Computed surface energy, mean nearest-neighbour distance, density of states near the Fermi level and work function for a set of films with (110) faces

We collect here the surface energy, mean nearest-neighbour distance, density of states near the Fermi level and work function of 12 films with (110) faces. Each value was computed with r2SCAN using VASP.

```
crystal       crystal structure    film  surface energy (J/m²)  mean nearest-neighbour distance (Å)  DOS within 0.2 eV of the Fermi level (states/eV per atom)  work function (eV)
TaW(110)                   Cmme   5.2 Å                    3.4                                2.585                                                        1.1                 4.1
TaVRu2(110)              P4/mmm  10.3 Å                    2.8                                2.569                                                        1.0                 4.7
TiRu(110)             CsCl type  10.8 Å                    2.8                                2.603                                                        0.6                 4.6
PtRu(110)                P4/mmm   7.6 Å                    2.6                                2.606                                                        1.5                 5.4
TiTaRu2(110)             P4/mmm   4.3 Å                    2.4                                2.560                                                        0.8                 4.4
Al2NiRh(110)             P4/mmm   4.1 Å                    1.9                                2.471                                                        0.5                 4.9
ZrAg(110)                P4/nmm   7.3 Å                    1.6                                2.868                                                        0.9                 4.1
Si3C(110)                  Imm2   9.7 Å                    1.6                                1.876                                                        0.1                 4.7
Th(110)                     fcc   8.8 Å                    1.3                                3.428                                                        1.4                 2.9
LiRh2As(110)            Heusler   4.1 Å                    1.2                                2.525                                                        0.6                 4.1
SrCd(110)             CsCl type  14.0 Å                    0.6                                3.426                                                        0.7                 2.9
Zr5Te4(110)                I4/m   7.6 Å                    0.5                                2.909                                                        0.4                 3.6
```

The data show a tendency for the mean nearest-neighbour distance and the work function to move in opposite directions. A crystal with a larger mean nearest-neighbour distance mostly has a smaller work function. PtRu(110) runs against this tendency when compared with LiRh2As(110). Its mean nearest-neighbour distance is larger, with 2.606 Å as opposed to 2.525 Å. Its work function, however, is larger, with 5.4 eV as opposed to 4.1 eV. A mean work function of 4.8 eV is found for the 4 crystals that contain ruthenium. The other crystals give a mean of 3.9 eV.